# The volume per atom and density of crystals of space group I4/mmm from calculation

For 8 crystals of space group I4/mmm, the table gives the volume per atom and density as calculated with PBEsol in the unnamed code.

| crystal | volume per atom (Å³) | density (g/cm³) |
|---|---|---|
| CaFe2As2 | 15.74 | 6.4 |
| WGe2 | 14.92 | 12.2 |
| InP | 23.27 | 5.2 |
| MoSi2 | 13.27 | 6.3 |
| WSi2 | 13.36 | 9.9 |
| Ag | 16.88 | 10.6 |
| VSi2 | 12.50 | 4.7 |
| WC2 | 9.01 | 12.8 |

The volume per atom is largest for InP (23.27 Å³) and smallest for WC2 (9.01 Å³). The data show no clear connection between the volume per atom and the density. Density is the mean atomic mass divided by the volume per atom. With mass in u and volume in Å³, multiplying by 1.6605 gives g/cm³. Crystals that contain tungsten (3 in the table) average 12.43 Å³ in volume per atom, the others 16.33 Å³.